### Band gap and ionisation energy for films that contain indium

This table collects calculated band gap and ionisation energy for 7 films that contain indium, obtained with PBE as implemented in PySCF. The crystal structures were relaxed with LDA before these calculations.

```
crystal          crystal structure                     film  band gap (eV)  ionisation energy (eV)
In5Sb3P2(110)                    –   11 Å, P at the surface            0.4                   4.710
In5Bi2Sb3(110)                   –  11 Å, Bi at the surface            0.5                   4.087
In5Sb3As2(110)                   –  11 Å, As at the surface            0.5                   4.494
InSb(110)                        –  11 Å, Sb at the surface            0.6                   4.441
InAs(110)              zinc blende                   10.7 Å            0.7                   4.721
AgInTe2(110)                 I-42d                    6.7 Å            0.8                   5.149
AlIn2Sb3(11-20)               P3m1                    4.5 Å            1.3                   4.834
```

The ionisation energy ranges from 4.087 eV for In5Bi2Sb3(110) to 5.149 eV for AgInTe2(110). In general, a higher ionisation energy goes with a larger band gap in this table, though not in every case. For In5Sb3P2(110) and InSb(110), the tendency is reversed. Although In5Sb3P2(110) has the higher ionisation energy (4.710 eV against 4.441 eV), its band gap of 0.4 eV is smaller than that of InSb(110), 0.6 eV.